### Maximum atomic spin moment and degree of spin polarisation near the Fermi level calculated for crystals of space group R-3m

The table gives the maximum atomic spin moment and degree of spin polarisation near the Fermi level calculated for 9 crystals of space group R-3m. The calculations were performed with VASP at the r2SCAN level. All calculations were performed on geometries previously relaxed with PBEsol. The mean atomic mass was obtained from the formula and not from the calculations.

```
crystal     mean atomic mass (u)  max. spin moment of an atom (μB)  degree of spin polarisation (%)
GdYP2                         77                             6.790                               29
MnNiSe2                       68                             4.192                               42
MnAl2Pt4Ru                   124                             3.897                               14
MnFeCo3Pt3                   109                             3.626                               52
Fe2CoNi                       57                             2.786                               71
In2Fe4Co                      73                             2.722                               41
CoRh                          81                             2.115                               62
CoNiW2Si2                     90                             1.170                               43
TiTaO4                        49                             0.863                               99
```

The highest degree of spin polarisation near the Fermi level in the table is found for TiTaO4 (99 %), and the lowest for MnAl2Pt4Ru (14 %). On the whole, crystals with a higher degree of spin polarisation near the Fermi level are found to have a smaller maximum atomic spin moment.

An exception is found for Fe2CoNi and CoNiW2Si2. The degree of spin polarisation near the Fermi level of Fe2CoNi is higher (71 % against 43 %), yet its maximum atomic spin moment is larger (2.786 μB against 1.170 μB). Another deviation is observed for MnFeCo3Pt3, whose degree of spin polarisation near the Fermi level is higher than that of In2Fe4Co (52 % versus 41 %). Nevertheless, the maximum atomic spin moment obtained for MnFeCo3Pt3, 3.626 μB, is larger than the 2.722 μB found for In2Fe4Co. For the 3 crystals that contain manganese, the degree of spin polarisation near the Fermi level averages 36 %, against 58 % for all other entries.